**Maximum shift of a host atom, outward shift of the neighbours and defect formation energy for point defects in crystals that contain tantalum**

The following table gives maximum shift of a host atom, outward shift of the neighbours and defect formation energy for 8 point defects in crystals that contain tantalum. These are calculated values, obtained with UPET 0.3.1 at the PET-OMat-S level.

```
crystal    crystal structure                                             defect  max. shift of a host atom (Å)  mean outward shift of neighbours (Å)  defect formation energy (eV)
TiTaRe2              Heusler                Ti-on-Ta antisite, cell of 32 atoms                            0.0                                -0.009                           0.2
Ti3TaN4                P-3m1  Ta-on-Ti antisite (site 2 of 2), cell of 32 atoms                            0.0                                 0.017                           1.1
TaNb3AsP3                 Cm          P vacancy (site 3 of 3), cell of 23 atoms                            0.1                                 0.023                           4.1
Ta3NbC4                 Cmmm         Ta vacancy (site 1 of 2), cell of 31 atoms                            0.1                                 0.025                           3.7
TiTaCN                   R3m                       Ti vacancy, cell of 27 atoms                            0.1                                 0.061                           3.9
HfTaNb4N6               Amm2         Nb vacancy (site 2 of 4), cell of 23 atoms                            0.1                                 0.067                           1.2
TaN                    P-62m         Ta vacancy (6-fold site), cell of 35 atoms                            0.1                                 0.068                           3.0
TaSiC2                P6_3mc   Si-on-C antisite (3-fold site), cell of 32 atoms                            0.8                                 0.143                           1.5
```

There is a general tendency for the maximum shift of a host atom to be larger where the outward shift of the neighbours is larger. At the top of the range for outward shift of the neighbours is the Si-on-C antisite in TaSiC2, with 0.143 Å. At the bottom is the Ti-on-Ta antisite in TiTaRe2, with -0.009 Å. The 3 crystals that contain carbon have a mean outward shift of the neighbours of 0.076 Å, against 0.033 Å for the remainder. Only neutral defects are considered. Their energies assume exchange of atoms with the pure elements.